VASP calculations with PBEsol provided the change in volume per atom and distance to the site's neighbours of the 7 point defects in crystals that contain zinc in the table.

```
crystal      crystal structure                      defect  change in volume (%)  mean distance to neighbours (Å)
ZnGeN2                     R3m  Au-doped, cell of 28 atoms                 1.979                           2.1746
Mg2ZnCdO4                 C2/m                     12.5% N                 0.817                           2.1779
Mg2Zn3Cd3O8               P3m1                    16.7% Au                 1.183                           2.2193
Zn2SeS                     R3m                     14.3% P                −0.003                           2.2909
Zn5SeS4                    R3m                     8.33% P                 0.057                           2.2943
Mg6ZnS7                   R-3m                    16.7% Al                −0.396                           2.5017
ZrZn2              cubic Laves  Mo-doped, cell of 24 atoms                −2.119                           2.9849
```

In general, the distance to the site's neighbours is smaller where the change in volume per atom is larger. Mg2Zn3Cd3O8 with 16.7% Au and Mg2ZnCdO4 with 12.5% N are one exception. Mg2Zn3Cd3O8 with 16.7% Au has the larger change in volume per atom of the two, 1.183 % compared with 0.817 %, while its distance to the site's neighbours, 2.2193 Å, is larger than that of Mg2ZnCdO4 with 12.5% N, 2.1779 Å. Of the crystals listed, Au-doped ZnGeN2 has the largest change in volume per atom (1.979 %) and Mo-doped ZrZn2 the smallest (−2.119 %).